Computed substitution energy and gap between filled and empty levels for a set of point defects in crystals that contain oxygen

This table collects the substitution energy and gap between filled and empty levels of 6 point defects in crystals that contain oxygen. The values come from r2SCAN calculations carried out in GPAW 26.7.0.

| crystal | crystal structure | defect | substitution energy (eV) | gap between filled and empty levels (eV) |
|---|---|---|---|---|
| NaIO4 | I4_1/a | Ca-doped, cell of 24 atoms | -3.12 | 0.000 |
| Cu2O | Pn-3m | Cr-doped, cell of 24 atoms | -0.43 | 0.142 |
| YClO | P4/nmm | N-doped, cell of 24 atoms | 5.96 | 1.091 |
| Si2N2O | Cmc2_1 | Rh-doped, cell of 30 atoms | 7.77 | 1.047 |
| HfSnO4 | P-4m2 | Ta-doped, cell of 24 atoms | -3.47 | 0.000 |
| TaNbO5 | P2/m | V-doped, cell of 28 atoms | 2.86 | 1.794 |

Crystals with a higher substitution energy tend to have a larger gap between filled and empty levels as well. Rh-doped Si2N2O and V-doped TaNbO5 depart from this. Rh-doped Si2N2O has the higher substitution energy (7.77 eV against 2.86 eV), yet its gap between filled and empty levels is smaller (1.047 eV against 1.794 eV).

The defects are neutral. Their energies refer to atoms exchanged with the pure elements.